In this exercise we examine 14 crystals that contain antimony. The table reports their density and density of states near the Fermi level, each calculated with PBEsol as implemented in Quantum ESPRESSO 7.5.

```
crystal	density (g/cm³)	DOS within 0.2 eV of the Fermi level (states/eV per atom)
InNi2Sb (Heusler)	9.401	0.53
Cu2Sb (P4/nmm)	8.760	0.29
MoSb (NiAs type)	8.675	0.68
La2CoCuSb4 (P-4m2)	7.762	0.68
SrCu2Sb2 (P4/nmm)	7.010	0.31
Sb4N5 (I4/m)	6.903	0.27
GaInSbN (Pmm2)	6.430	0.28
AlGa2Sb2As (I-4m2)	6.301	0.37
SbO2 (rutile)	6.249	0.32
MnSbO3 (P6_3/mmc)	5.824	0.13
Ga2InSb2As (P3m1)	5.567	0.07
In4Sb3P (P3m1)	5.531	0.05
Ga2SbP (R3m)	5.019	0.04
NaZnSb (P4/nmm)	4.925	0.10
```

On the whole, crystals with a higher density of states near the Fermi level also have a higher density. Consider, as a counterexample, AlGa2Sb2As and Cu2Sb. The density of states near the Fermi level is 0.37 states/eV per atom for AlGa2Sb2As and 0.29 states/eV per atom for Cu2Sb, whereas the density is 6.301 g/cm³ and 8.760 g/cm³, so the density of AlGa2Sb2As is lower despite its higher density of states near the Fermi level. Of the crystals in the table, InNi2Sb has the highest density, at 9.401 g/cm³, and NaZnSb the lowest, at 4.925 g/cm³. Grouping the table, we obtain a mean density of 7.844 g/cm³ for the 3 crystals that contain copper and of 6.439 g/cm³ for all others.